Films with (110) faces: electron affinity and minimum direct gap

The table below lists the electron affinity and minimum direct gap of 21 films with (110) faces. All values were calculated with SCAN in VASP 6.6.1. Before these calculations, the crystal structures had been relaxed with PBE.

```
crystal         crystal structure                     film  electron affinity (eV)  minimum direct gap (eV)
LaOF(110)            half-Heusler                   10.2 Å                     0.7                    4.421
CsCl(110)               rock salt                   22.5 Å                     0.9                    4.849
KCl(110)                rock salt                   13.5 Å                     1.1                    5.059
RbKIBr(110)                P4/mmm                   14.1 Å                     1.5                    4.601
RbNaICl(110)                 P4mm                   12.9 Å                     1.5                    4.565
NaBr(110)               rock salt                    8.5 Å                     2.0                    4.392
KAg3Se2(110)                 C2/m                    4.2 Å                     2.5                    2.519
MgSiN2(110)                 I-42d                    9.8 Å                     2.5                    3.167
Si2N2O(110)                Cmc2_1                   18.9 Å                     2.8                    4.359
SiGe(110)             zinc blende          6.0 Å, H-capped                     3.1                    1.822
ZnBeSe2(110)                I-42d                    9.7 Å                     3.3                    3.045
Mg2Si(110)                      –  11 Å, Mg at the surface                     3.6                    0.692
CdTe(110)             zinc blende                   11.7 Å                     4.0                    1.503
AlCuS2(110)                 I-42d                    9.4 Å                     4.0                    1.944
Ga5Bi2Sb3(110)                  –  11 Å, Bi at the surface                     4.0                    0.458
Ge(110)                   diamond         18.3 Å, H-capped                     4.0                    0.482
GaAs(110)             zinc blende                   12.2 Å                     4.1                    1.005
MgGeP2(110)                 I-42d                    4.1 Å                     4.3                    1.611
PbSe(110)               rock salt                   11.0 Å                     4.4                    0.342
LiBiI4(110)                  Imma                   12.5 Å                     4.4                    2.102
BP(110)               zinc blende                    6.4 Å                     5.1                    1.802
```

As a rule, crystals with a larger electron affinity have a smaller minimum direct gap, though the rule does not hold in every case. One exception is given by LiBiI4(110) and Mg2Si(110), with values of electron affinity of 4.4 eV and 3.6 eV and values of minimum direct gap of 2.102 eV and 0.692 eV. Here the crystal with the larger electron affinity, LiBiI4(110), has the larger minimum direct gap. It helps to compare groups. Among the 3 crystals that contain chlorine, the electron affinity averages 1.2 eV, whereas the remaining crystals average 3.4 eV.